# Maximum atomic spin moment and maximum gap near the Fermi level of point defects in crystals that contain oxygen

Calculations with BEEF-vdW in VASP gave the maximum atomic spin moment and maximum gap near the Fermi level of 11 point defects in crystals that contain oxygen, which are listed in the table. The crystal structures had been relaxed with r2SCAN before these calculations.

```
crystal	crystal structure	defect	max. spin moment of an atom (μB)	max. gap near the Fermi level (eV)
Ba2CuO2F	R-3m	Mg-doped, cell of 42 atoms	0.05	1.5
SrHfO3	I4/mcm	K-doped, cell of 30 atoms	0.07	4.2
InGaZnO4	R3m	Sr-doped, cell of 28 atoms	0.07	1.6
Ba2LaNbO6	C2/m	25% Sn	0.08	3.2
ScTaO4	P2/c	Hf-doped, cell of 24 atoms	0.12	4.1
AlCuO2	P6_3/mmc	Cd-doped, cell of 32 atoms	0.17	1.1
ZnAlNO	Pmc2_1	As-doped, cell of 32 atoms	0.28	0.7
In2Si2O7	C2/m	As-doped, cell of 44 atoms	0.35	0.8
SrTiO3	cubic perovskite	C-doped, cell of 40 atoms	0.69	0.2
MoO3	P2_1/c	Lu-doped, cell of 32 atoms	0.69	1.0
MgO	rock salt	Rh-doped, cell of 54 atoms	0.76	1.2
```

Where the maximum atomic spin moment was larger, the maximum gap near the Fermi level was mostly smaller. Not every pair followed it. Rh-doped MgO had a larger maximum atomic spin moment than As-doped ZnAlNO (0.76 μB against 0.28 μB), but a maximum gap near the Fermi level of 1.2 eV, which was larger than the 0.7 eV of As-doped ZnAlNO. Likewise, Hf-doped ScTaO4 had a larger maximum atomic spin moment than Mg-doped Ba2CuO2F, 0.12 μB compared with 0.05 μB. Its maximum gap near the Fermi level, at 4.1 eV, was nevertheless larger than the 1.5 eV recorded for Mg-doped Ba2CuO2F. At the two ends of the range of maximum gap near the Fermi level stood K-doped SrHfO3 with 4.2 eV and C-doped SrTiO3 with 0.2 eV.